**Calculated densities for crystals that contain iron**

Below are calculated densities for 7 crystals that contain iron. Method: LDA, program: CP2K 2026.2. Mean atomic mass is listed for reference. It follows from the formula.

| crystal | structure | mean atomic mass (u) | density (g/cm³) |
|---|---|---|---|
| FeB4 | Pnnm | 20 | 4.794 |
| LaFe4P12 | Im-3 | 43 | 5.314 |
| MnFe3N | Pm-3m | 47 | 7.639 |
| LaFe2Si2 | I4/mmm | 61 | 6.567 |
| FeSe | Pnma | 67 | 8.466 |
| FeSe | Cmme | 67 | 6.344 |
| Fe3Pb2 | R-3m | 116 | 11.993 |

On the whole, mean atomic mass goes up with density: where the density is higher, the mean atomic mass tends to be higher too. This does not hold for MnFe3N and FeSe (Cmme), though: the density of MnFe3N is higher (7.639 g/cm³ compared with 6.344 g/cm³), yet its mean atomic mass is lower than that of FeSe (Cmme) (47 u compared with 67 u). FeSe (Cmme) comes out less dense than MnFe3N despite its heavier atoms. This follows from the volume per atom: 17.6 Å³ for FeSe (Cmme), 10.3 Å³ for MnFe3N. With density equal to mass over volume per atom, the extra room wins. Of all the crystals here, FeB4 has the lowest density, 4.794 g/cm³, and Fe3Pb2 the highest, 11.993 g/cm³.